The formation energy, net spin moment per atom and volume per atom of crystals of space group Cm that contain oxygen from calculation

The following table reports calculated values of the formation energy, net spin moment per atom and volume per atom for 13 crystals of space group Cm that contain oxygen, obtained at the PBE+U level in VASP. Calculations of this kind do not show whether all of these crystals can be made, and some of them exist only on paper.

| crystal | formation energy (eV/atom) | net moment per atom (μB) | volume per atom (Å³) |
|---|---|---|---|
| Na6Li2Ni5O10 | −1.383 | 0.1 | 12.5 |
| Mn2FeSO7 | −1.826 | 1.3 | 12.7 |
| Ba2Tl2CoO6 | −1.851 | 0.2 | 16.6 |
| Mn5FeO8 | −1.965 | 0.1 | 11.6 |
| NaV3Ni2O8 | −2.041 | 0.1 | 11.3 |
| Cr3Fe3O8 | −2.045 | 0.1 | 11.2 |
| Nb2NiPb3O9 | −2.207 | 0.1 | 14.0 |
| Mn6O7F5 | −2.253 | 1.3 | 11.6 |
| Li4V5Cr3O16 | −2.456 | 0.5 | 10.3 |
| Mn5B3O9F | −2.474 | 0.3 | 11.2 |
| Mg3MnCr8O16 | −2.557 | 0.2 | 11.0 |
| Ca5Mn4O9 | −2.707 | 0.0 | 12.8 |
| RbVAlO4 | −2.739 | 0.0 | 17.7 |

Across the table, the formation energy and the net spin moment per atom appear largely unrelated.